Here are the defect formation energy and outward shift of the neighbours of 12 point defects in crystals that contain copper. None of these values is taken from experiment: each comes from my own PET-OMAD-S calculation in UPET.

| crystal | crystal structure | defect | defect formation energy (eV) | mean outward shift of neighbours (Å) |
|---|---|---|---|---|
| Cu3Ag | Cu3Au type | Cu-on-Ag antisite, cell of 32 atoms | −0.30 | −0.1 |
| CaCu5 | P6/mmm | Ca vacancy, cell of 35 atoms | 2.61 | −0.1 |
| Cu4I3Cl | P-43m | Cu vacancy, cell of 31 atoms | −0.62 | 0.0 |
| SrCuP | P6_3/mmc | Sr vacancy, cell of 23 atoms | 3.68 | 0.0 |
| KCu4Se3 | P4/mmm | K vacancy, cell of 31 atoms | 2.10 | 0.0 |
| LiCu2P2 | I4/mmm | P-on-Li antisite, cell of 25 atoms | 3.07 | 0.0 |
| Hf2Cu | I4/mmm | Hf-on-Cu antisite, −0.8% biaxial strain in the (001) plane, cell of 27 atoms | 2.05 | 0.0 |
| Al4CuPt | I422 | Al-on-Pt antisite, cell of 24 atoms | 2.42 | 0.0 |
| In4CuAg | I422 | Ag-on-Cu antisite, cell of 24 atoms | −0.16 | 0.1 |
| Cu3Au | P-6m2 | Au-on-Cu antisite (next to 12 Cu), cell of 36 atoms | −0.30 | 0.1 |
| MgCuSn | half-Heusler | Sn vacancy, cell of 23 atoms | 2.29 | 0.1 |
| LaCu2Ge2 | I4/mmm | La-on-Cu antisite, cell of 25 atoms | 1.57 | 0.3 |

The defect formation energy is highest for the Sr vacancy in SrCuP, with 3.68 eV, and lowest for the Cu vacancy in Cu4I3Cl, with −0.62 eV. In this table I find no clear relation between the defect formation energy and the outward shift of the neighbours. For these neutral defects, the energies assume that atoms are exchanged with the pure elements.